### Computed minimum direct gap and ionisation energy for a set of films with (100) faces

The 13 films with (100) faces considered here were each calculated with LDA, using Quantum ESPRESSO, and their minimum direct gap and ionisation energy are collected in the table. Prior to these calculations, all structures were relaxed with PBEsol.

| crystal | crystal structure | film | minimum direct gap (eV) | ionisation energy (eV) |
|---|---|---|---|---|
| Sc2GeTe2Se2(100) | Imm2 | 8.4 Å | 0.541 | 4.8 |
| SiGeSn(100) | C2/m | 12.4 Å, H-capped | 0.554 | 4.5 |
| GaIn4As4P(100) | I-4m2 | 8.4 Å | 0.780 | 5.1 |
| GaInSe2(100) | Pmn2_1 | 9.9 Å | 0.856 | 5.7 |
| Ba2ZrS4(100) | I4/mmm | 12.3 Å | 0.968 | 4.7 |
| Al3SbAs2(100) | Imm2 | 8.3 Å | 1.220 | 5.4 |
| Ga2PN(100) | Pmn2_1 | 7.0 Å | 1.859 | 5.8 |
| Al5As3P2(100) | I-4m2 | 4.0 Å | 2.024 | 5.9 |
| ZrHfO4(100) | Pmmn | 7.1 Å | 3.544 | 6.2 |
| ZrO2(100) | P4_2/mnm | 9.7 Å | 3.955 | 7.9 |
| HfO2(100) | rutile | 4.8 Å | 4.412 | 7.9 |
| SiO2(100) | rutile | 18.9 Å | 4.499 | 8.8 |
| Al2O3(100) | C2/m | 22.9 Å | 4.560 | 7.1 |

Of all entries, Al2O3(100) has the largest minimum direct gap and Sc2GeTe2Se2(100) the smallest minimum direct gap, at 4.560 eV and 0.541 eV respectively. The data suggest a general tendency: where the ionisation energy is higher, the minimum direct gap is usually larger too. An exception is GaIn4As4P(100). Its ionisation energy (5.1 eV) is higher than that of Ba2ZrS4(100) (4.7 eV), yet its minimum direct gap, 0.780 eV, is smaller than the 0.968 eV of Ba2ZrS4(100).